Computed values of maximum atomic spin moment, band gap and formation energy for crystals that contain oxygen

For 9 crystals that contain oxygen, the maximum atomic spin moment, band gap and formation energy were obtained from PBEsol calculations carried out with the unnamed code, and the results are collected in the following table.

```
crystal,structure,max. spin moment of an atom (μB),band gap (eV),formation energy (eV/atom)
Nd2CuO4,I4/mmm,2.8,0.0,-2.66
Ti3NbO8,Cmmm,0.2,0.0,-2.79
CeCu2BiSe2O2,P4mm,0.7,0.0,-1.29
ErWO4,Cmmm,2.7,0.0,-2.62
Nd2NiO4,I4/mmm,2.7,0.0,-2.69
Gd2CuO4,I4/mmm,6.8,0.0,-2.71
Cd5CuO6,P31m,0.6,0.0,-0.87
Nd2CoO4,I4/mmm,2.7,0.0,-2.66
Ce2CuO4,I4/mmm,0.6,0.0,-2.72
```

In these data the formation energy shows no consistent dependence on the maximum atomic spin moment. Of all the entries, Cd5CuO6 shows the highest formation energy (-0.87 eV/atom) and Ti3NbO8 the lowest (-2.79 eV/atom). The 5 crystals that contain copper have a mean formation energy of -2.05 eV/atom, compared with -2.69 eV/atom for the others.